## Computed distance to the site's neighbours and change in volume per atom for point defects in crystals that contain oxygen

For 20 point defects in crystals that contain oxygen, we calculated distance to the site's neighbours and change in volume per atom with PBE in Quantum ESPRESSO 7.5. The results are in the table.

| crystal | crystal structure | defect | mean distance to neighbours (Å) | change in volume (%) |
|---|---|---|---|---|
| LaYTa2O8 | P2 | 12.5% Cl | 2.497 | 17.32 |
| LaNbO4 | I4_1/a | Ba-doped, cell of 24 atoms | 2.700 | 3.92 |
| HfTiGe2O8 | Cmmm | Sb-doped, cell of 24 atoms | 2.044 | 3.76 |
| AlInO3 | Imma | 16.7% N | 2.062 | 2.86 |
| ZnGa2O4 | spinel | In-doped, cell of 28 atoms | 2.158 | 2.68 |
| Li2ZrWO6 | R3 | 16.7% N | 2.227 | 2.00 |
| Ba2ZrTiO6 | Fm-3m | Sc-doped, cell of 40 atoms | 2.098 | 1.87 |
| HfGeO4 | Cmmm | 12.5% N | 2.057 | 1.59 |
| NbFeO4 | Cmmm | F-doped, cell of 36 atoms | 2.221 | 1.24 |
| ScAl3O6 | R3 | Zr-doped, cell of 40 atoms | 2.167 | 0.96 |
| BaZrO3 | cubic perovskite | Sb-doped, cell of 35 atoms | 2.160 | 0.72 |
| TaNbO5 | Pmc2_1 | 5% N | 2.007 | 0.61 |
| Ta2O5 | Pmmn | 5% F | 2.045 | 0.34 |
| HfSi2SnO8 | I-4m2 | Sc-doped, cell of 48 atoms | 2.238 | 0.26 |
| PbTiO3 | P4mm | 25% In | 2.290 | −0.43 |
| YTaO4 | P2/c | Lu-doped, cell of 24 atoms | 2.364 | −0.81 |
| CdAl2O4 | spinel | Zn-doped, cell of 56 atoms | 2.001 | −1.23 |
| CrAuO2 | R-3m | 25% Zn | 2.118 | −1.55 |
| CdFeO2 | R-3m | 25% N | 2.243 | −1.62 |
| Cu2S3O12 | R-3 | Ni-doped, cell of 34 atoms | 1.940 | −2.95 |

Of all crystals here, LaYTa2O8 with 12.5% Cl has the largest change in volume per atom (17.32 %) and Ni-doped Cu2S3O12 the smallest change in volume per atom (−2.95 %). We see no clear link between the distance to the site's neighbours and the change in volume per atom here.